## Reading a table of density of states near the Fermi level and change in volume per atom for gallium-doped crystals

Each row of the table is one of 10 gallium-doped crystals, and the columns give the density of states near the Fermi level and change in volume per atom. These values were obtained by calculation with r2SCAN in VASP.

| crystal | crystal structure | defect | DOS within 0.4 eV of the Fermi level (states/eV per atom) | change in volume (%) |
|---|---|---|---|---|
| NbAl3 | I4/mmm | Ga-doped, cell of 36 atoms | 0.13 | -0.10 |
| Pd2Si | antifluorite | Ga-doped, cell of 24 atoms | 0.43 | 0.65 |
| SiGe2Pb | Pmm2 | Ga-doped, cell of 32 atoms | 0.12 | -2.27 |
| Si2GeC | Pmm2 | Ga-doped, cell of 32 atoms | 0.18 | -0.56 |
| TiAl | P4/mmm | Ga-doped, cell of 32 atoms | 0.80 | -0.24 |
| Ni2MoSi3 | R3m | Ga-doped, cell of 24 atoms | 0.45 | 0.86 |
| IrO2 | rutile | Ga-doped, cell of 24 atoms | 0.45 | -0.82 |
| Al3NiPtRh | P4mm | Ga-doped, cell of 24 atoms | 0.36 | 0.23 |
| Nb2AlC | P6_3/mmc | Ga-doped, cell of 32 atoms | 0.34 | -0.07 |
| ReB2 | P6_3/mmc | Ga-doped, cell of 24 atoms | 0.21 | 4.37 |

Scanning the density of states near the Fermi level column, you will find the largest value for Ga-doped TiAl, at 0.80 states/eV per atom, and the smallest for Ga-doped SiGe2Pb, at 0.12 states/eV per atom. It is worth checking whether density of states near the Fermi level and change in volume per atom are related. In this table they show no clear connection.